Crystals that contain tellurium: elastic constant C13, longitudinal speed of sound and minimum optical phonon frequency

Calculations with PET-OMat-S in UPET 0.3.1 gave the elastic constant C13, longitudinal speed of sound and minimum optical phonon frequency of 9 crystals that contain tellurium, which are listed in the table.

| crystal | structure | C13 (GPa) | longitudinal speed of sound (km/s) | min. optical phonon at Γ (cm⁻¹) |
|---|---|---|---|---|
| ScAuTe2 | R3m | 3.8 | 1.8 | 19 |
| In2Te5 | I4/m | 11.7 | 2.5 | 48 |
| CdPb2Te3 | P-3m1 | 31.8 | 2.7 | 16 |
| HgCdTe2 | P-4m2 | 27.8 | 2.8 | 26 |
| AlAuTe2 | P3m1 | 22.2 | 3.0 | 32 |
| Li2FeTe2 | P-4m2 | 16.0 | 3.1 | 68 |
| CrAgTe2 | P-3m1 | 47.2 | 3.3 | 58 |
| LiScTe2 | R-3m | 18.8 | 3.6 | 88 |
| Zn5TeS4 | I-4m2 | 49.5 | 4.8 | 48 |

LiScTe2 came out with the highest minimum optical phonon frequency (88 cm⁻¹), while CdPb2Te3 had the lowest (16 cm⁻¹). In most pairs of crystals, the one with the higher longitudinal speed of sound also had the higher minimum optical phonon frequency. Zn5TeS4 and Li2FeTe2 did not fit this. The longitudinal speed of sound of Zn5TeS4 was higher (4.8 km/s against 3.1 km/s), but its minimum optical phonon frequency, 48 cm⁻¹, was lower than the 68 cm⁻¹ of Li2FeTe2.